**Band gaps of crystals that contain lithium**

For 9 crystals that contain lithium, the band gaps given below were calculated with TPSS, using Quantum ESPRESSO. Structural relaxation preceded these calculations and was performed with r2SCAN. The mean atomic mass is not a result of the calculations. It follows from the chemical formula.

| crystal | structure | band gap (eV) | mean atomic mass (u) |
|---|---|---|---|
| LiF | wurtzite | 8.352 | 13 |
| LiF | zinc blende | 8.399 | 13 |
| Li3VO4 | Pnma | 4.129 | 17 |
| Li3NbO4 | Pnma | 5.490 | 22 |
| K2LiVS4 | Fddd | 1.716 | 33 |
| Li2AgP | P6_3/mmc | 0.000 | 38 |
| Rb2LiVS4 | Fddd | 1.752 | 45 |
| LiAgPdH2 | Cmcm | 0.000 | 45 |
| LiAg3 | I4/mmm | 0.000 | 83 |

The 3 crystals that contain silver have a mean band gap of 0.000 eV, the others a mean of 4.973 eV. The table shows a tendency for the mean atomic mass and the band gap to vary in opposite directions. Rb2LiVS4 departs from this tendency: its mean atomic mass is higher than that of Li2AgP (45 u against 38 u), yet its band gap is larger (1.752 eV against 0.000 eV).